### Crystals of space group Fm-3m: volume per atom and minimum direct gap

This table covers 8 crystals of space group Fm-3m. Its columns give the volume per atom and minimum direct gap, computed with PBEsol using the unnamed plane-wave code.

| crystal | volume per atom (Å³) | minimum direct gap (eV) |
|---|---|---|
| RbTlF3 | 21.1 | 2.31 |
| Cs2AgBiBr6 | 35.0 | 2.23 |
| Rb2TlRhF6 | 18.6 | 1.94 |
| Cs2MnCl6 | 28.8 | 1.48 |
| K3MoF6 | 18.1 | 1.44 |
| Ca2FeH6 | 9.2 | 1.37 |
| Li3Bi | 18.4 | 1.09 |
| Sr2NiMoO6 | 11.9 | 0.94 |

RbTlF3 has the largest minimum direct gap here, 2.31 eV. Sr2NiMoO6 has the smallest, 0.94 eV. Now compare the minimum direct gap with the volume per atom. Crystals whose minimum direct gap is larger mostly have a larger volume per atom too. This is a tendency, not a strict rule. Compare RbTlF3 with Cs2AgBiBr6. The minimum direct gap is 2.31 eV for RbTlF3 and 2.23 eV for Cs2AgBiBr6. The volume per atom is 21.1 Å³ for RbTlF3 and 35.0 Å³ for Cs2AgBiBr6. So here the trend breaks, since the volume per atom of RbTlF3 is smaller. Take the 3 crystals that contain fluorine as one group. Their minimum direct gap averages 1.90 eV. Everything else averages 1.42 eV.